The mean nearest-neighbour distance and ionisation energy of 13 films that contain aluminium were calculated with PBE in Quantum ESPRESSO and are tabulated below.

\begin{tabular}{lrrrr}
\hline
crystal & crystal structure & film & mean nearest-neighbour distance (Å) & ionisation energy (eV) \\
\hline
Al2GaInP4(010) & Cm & 9.9 Å & 2.38 & 5.50 \\
Al2GaInN4(11-20) & P3m1 & 8.1 Å & 1.90 & 5.40 \\
TaAlO4(010) & Pbcn & 11.4 Å & 1.85 & 6.99 \\
AlIn3P4(010) & Cm & 8.3 Å & 2.46 & 5.39 \\
LaAlCu2O4(11-20) & – & 8 Å, Al at the surface & 1.93 & 5.34 \\
AlInCu2Se4(11-20) & P-3m1 & 9.9 Å & 2.41 & 5.48 \\
AlP(110) & zinc blende & 3.9 Å & 2.30 & 6.05 \\
ScAlO3(11-20) & R3c & 10.2 Å & 1.90 & 6.65 \\
AlInHgO4(11-20) & R3m & 8.4 Å & 1.93 & 6.29 \\
Al2O3(001) & C2/m & 11.0 Å & 1.78 & 6.56 \\
Al2Ga2InAs5(010) & Cm & 6.2 Å & 2.49 & 5.14 \\
ScAlAs2(11-20) & R-3m & 3.8 Å & 2.49 & 4.81 \\
Al2PN(100) & P-4m2 & 16.0 Å & 2.06 & 4.85 \\
\hline
\end{tabular}

ScAlAs2(11-20) has the lowest ionisation energy (4.81 eV), and TaAlO4(010) the highest (6.99 eV). A larger mean nearest-neighbour distance tends to go with a lower ionisation energy.

The tendency does not hold for Al2GaInP4(010) and LaAlCu2O4(11-20): the mean nearest-neighbour distance of Al2GaInP4(010) is larger (2.38 Å against 1.93 Å), while its ionisation energy is higher (5.50 eV against 5.34 eV). The tendency likewise fails for AlIn3P4(010) and Al2PN(100), since AlIn3P4(010) combines the larger mean nearest-neighbour distance, 2.46 Å against 2.06 Å, with a higher ionisation energy, 5.39 eV against 4.85 eV.